**Calculated density of states near the Fermi level and net spin moment per atom of crystals that contain selenium**

Calculations with TPSS in VASP 6.6.1 were carried out for 6 crystals that contain selenium, and the resulting density of states near the Fermi level and net spin moment per atom are tabulated below. Prior to these calculations, each crystal structure was relaxed with PBEsol. The mean atomic mass is not a result of the calculations but follows directly from the chemical formula.

| crystal | DOS within 0.2 eV of the Fermi level (states/eV per atom) | mean atomic mass (u) | net moment per atom (μB) |
|---|---|---|---|
| FeHSe2 (Cmcm) | 0.59 | 54 | 0.14 |
| VSe (NiAs type) | 0.59 | 65 | 1.06 |
| VCuSeS (Pmm2) | 0.27 | 56 | 0.50 |
| VCuTeSe (Pmm2) | 0.30 | 80 | 0.50 |
| VCuSeO (Pmm2) | 0.52 | 52 | 0.45 |
| VAlSe2O2 (Cmmm) | 0.51 | 45 | 0.23 |

As a rule, though not without exceptions, the mean atomic mass is higher for those crystals whose net spin moment per atom is larger. An exception to this is found in VSe and VCuTeSe. The net spin moment per atom of VSe is larger (1.06 μB against 0.50 μB), yet its mean atomic mass is lower, at 65 u compared with 80 u. The net spin moment per atom ranges from 0.14 μB for FeHSe2 to 1.06 μB for VSe.